## Volume per atom, shear modulus, lattice parameter c and elastic constant C33 across crystals with the wurtzite structure

The table below lists the volume per atom, shear modulus, lattice parameter c and elastic constant C33 of 12 crystals with the wurtzite structure, calculated with PET-OMAD-S in UPET 0.3.1.

```
crystal  volume per atom (Å³)  shear modulus (GPa)  c (Å)  C33 (GPa)
BN                        5.9               360.59  4.201    1008.07
BP                       11.6               137.56  5.279     412.00
ZnO                      11.8                38.40  5.218     217.36
BAs                      13.7               105.75  5.581     347.18
CuS                      16.8                18.12  6.076     147.96
ZnS                      19.2                35.04  6.209     145.29
GaP                      20.1                44.38  6.319     165.23
AlP                      20.5                40.24  6.342     161.51
SiGe                     21.2                47.14  6.442     166.76
CuBr                     21.8                 9.80  6.498      81.50
HgSe                     28.8                12.63  7.096      79.03
CdTe                     34.3                13.06  7.532      69.25
```

No crystal here exceeds CdTe in lattice parameter c, and none falls below BN, whose value of 4.201 Å compares with 7.532 Å for CdTe. Sorting the table by lattice parameter c shows the volume per atom changing in the same direction in most cases, if not in all. Among the crystals that break the pattern are BP and ZnO, where a larger lattice parameter c for BP (5.279 Å against 5.218 Å) goes with a smaller volume per atom (11.6 Å³ against 11.8 Å³). Averaged over the 3 crystals that contain boron, the lattice parameter c is 5.020 Å, against 6.415 Å for the rest. Replacing one element by the next one down its group raises the lattice parameter c at every step: BN 4.201 Å, BP 5.279 Å, BAs 5.581 Å.